**Crystals that contain gold: mean nearest-neighbour distance, formation energy and density**

I calculated the mean nearest-neighbour distance, formation energy and density of 18 crystals that contain gold with PBE in VASP, and the table below lists the results. Mean atomic masses follow from the formulas alone.

```
crystal               mean atomic mass (u)  mean nearest-neighbour distance (Å)  formation energy (eV/atom)  density (g/cm³)
AuBi4 (P4/nbm)                       206.6                               3.0488                      0.0367            11.33
NaAu5 (P6/mmm)                       168.0                               2.8901                     −0.2144            13.22
Ga3Au3Bi2 (Pmm2)                     152.3                               2.6693                     −0.0186            10.14
Fe2Au3 (I4/mmm)                      140.5                               2.7442                      0.1100            14.80
La2Al2Au6SiSn (C2/m)                 138.4                               2.7798                     −0.5609            10.98
GaAu (Pnma)                          133.3                               2.6404                     −0.2366            12.01
InAuSn8 (C222)                       126.1                               2.9391                      0.0067             7.55
Au4GePbP4 (Amm2)                     119.2                               2.3783                     −0.0939             9.46
Al5In3Au4 (P-42m)                    105.6                               2.6686                     −0.3246             8.50
Ni3Ag2AuSn2 (Pmm2)                   103.3                               2.7102                     −0.0202            10.71
CoCu2Au (F-43m)                       95.7                               2.5977                      0.2009            11.78
AlNiAu (I-4m2)                        94.2                               2.5726                     −0.1058             9.14
LiGa2Au (Heusler)                     85.8                               2.7803                     −0.3175             8.62
AlGaAu2O4 (P-3m1)                     69.3                               2.0176                     −1.5173             9.60
Li2Au3F6 (C2/m)                       65.3                               1.9406                     −1.3175             7.34
Li2AuP (Cmcm)                         60.5                               2.4749                     −0.6050             5.92
Li2Au3H6 (C2/m)                       55.5                               1.7523                      0.0270             7.36
Ca2AlAuO4 (P4/mmm)                    46.0                               2.1757                     −1.8562             5.73
```

On the whole the mean atomic mass goes up with the mean nearest-neighbour distance, with some exceptions. One exception is LiGa2Au: its mean nearest-neighbour distance is larger than that of GaAu (2.7803 Å against 2.6404 Å), yet its mean atomic mass is lower (85.8 u against 133.3 u). AuBi4 has the largest mean nearest-neighbour distance in the table (3.0488 Å), and Li2Au3H6 has the smallest mean nearest-neighbour distance (1.7523 Å). I expect the PBE volumes to be slightly too large and the densities slightly too low.